The table below gives the defect formation energy and maximum gap near the Fermi level of 13 oxygen vacancies, as calculated with PBEsol in SIESTA.

| crystal | crystal structure | defect | defect formation energy (eV) | max. gap near the Fermi level (eV) |
|---|---|---|---|---|
| WO3 | P4/nmm | O vacancy (next to 1 W), cell of 31 atoms | 3.797 | 0.62 |
| ZnO | rock salt | O vacancy, cell of 53 atoms | 4.499 | 0.83 |
| MgGa4CdO8 | F-43m | O vacancy (next to 1 Cd and 3 Ga), cell of 27 atoms | 3.781 | 1.01 |
| AlAuO2 | P6_3/mmc | O vacancy, cell of 31 atoms | 4.056 | 1.21 |
| BiSbAs2O10 | P-1 | O vacancy (site 2 of 5), cell of 27 atoms | 1.522 | 1.41 |
| Li3CrO4 | Pmn2_1 | O vacancy (site 3 of 3), cell of 31 atoms | 4.910 | 1.50 |
| MgZnO2 | P3m1 | O vacancy (site 5 of 6), cell of 47 atoms | 4.100 | 1.52 |
| SiGeSn2O8 | P2/m | O vacancy (next to 1 Ge and 2 Sn), cell of 47 atoms | 3.199 | 1.52 |
| MgZn3O4 | Amm2 | O vacancy (next to 1 Mg and 3 Zn), cell of 31 atoms | 4.531 | 1.56 |
| Ba2TiSnO6 | Fm-3m | O vacancy, cell of 29 atoms | 3.724 | 1.86 |
| NaLiNb2O6 | R3 | O vacancy (4-fold site), cell of 39 atoms | 6.087 | 2.69 |
| BeO | wurtzite | O vacancy, cell of 35 atoms | 2.001 | 4.72 |
| SiO2 | P4_12_12 | O vacancy, cell of 23 atoms | 5.046 | 5.90 |

The defect formation energy is highest for the O vacancy in NaLiNb2O6 (6.087 eV) and lowest for the O vacancy in BiSbAs2O10 (1.522 eV). In this table, the maximum gap near the Fermi level does not follow the defect formation energy in any clear way. All defects are neutral, and the energies given are for atoms exchanged with the pure elements.